The table below lists the effective electron mass and ionisation energy of 6 sheets that contain tin, all calculated with PBE+D3(BJ) in the unnamed plane-wave code.

| crystal | form | electron mass (mₑ) | ionisation energy (eV) |
|---|---|---|---|
| Sn2SeS3 | 3 layers | 0.39 | 6.4 |
| BaSnF4 | 2 layers | 0.46 | 5.6 |
| SnSeS | single layer | 0.34 | 6.1 |
| PtSnSe2S2 | single layer | 0.52 | 5.4 |
| SnS2 | single layer | 0.38 | 6.8 |
| PtSnS4 | 3 layers | 0.65 | 6.0 |

There is a clear tendency here for a larger effective electron mass to come with a lower ionisation energy. Compare Sn2SeS3 with SnSeS. Sn2SeS3 has a larger effective electron mass, 0.39 mₑ against 0.34 mₑ, and still its ionisation energy, at 6.4 eV, is higher than that of SnSeS, at 6.1 eV. PtSnS4 has the largest effective electron mass in the table, at 0.65 mₑ, and SnSeS the smallest, at 0.34 mₑ.